# Calculated net spin moment per atom, density and volume per atom of crystals that contain tungsten

Consider the 8 crystals that contain tungsten in the table below, whose net spin moment per atom, density and volume per atom have been obtained from PBE+D3(BJ) calculations run in GPAW 26.7.0.

```
crystal           net moment per atom (μB)  density (g/cm³)  volume per atom (Å³)
ReWTeSe3 (P3m1)                      0.081             10.0                 20.39
ReW2MoSe8 (P3m1)                     0.024              9.0                 19.61
VWSe4 (P-6m2)                        0.146              7.8                 19.55
VWSe2S2 (P3m1)                       0.132              7.0                 18.18
ReW3Se2S6 (P3m1)                     0.039              8.5                 17.80
VWSeS3 (P3m1)                        0.137              6.5                 17.53
ReW2MoS8 (P-6m2)                     0.030              7.3                 17.22
V2ReWS8 (P-6m2)                      0.117              6.1                 16.66
```

Of all the crystals in the table, ReWTeSe3 has the highest density, 10.0 g/cm³, and V2ReWS8 the lowest, 6.1 g/cm³. Broadly speaking, the crystals with a larger volume per atom are also those with a higher density, though the link is a tendency rather than a rule. A case that runs against it is VWSe4, whose volume per atom of 19.55 Å³ exceeds the 17.80 Å³ of ReW3Se2S6, while its density of 7.8 g/cm³ is lower than the value for ReW3Se2S6, 8.5 g/cm³. Density is the mean atomic mass divided by the volume per atom. With the mass in u and the volume in Å³, multiplying this ratio by 1.6605 gives the density in g/cm³. If we split the table, the 5 crystals that contain sulfur come to a mean density of 7.1 g/cm³, and the remaining ones to 8.9 g/cm³.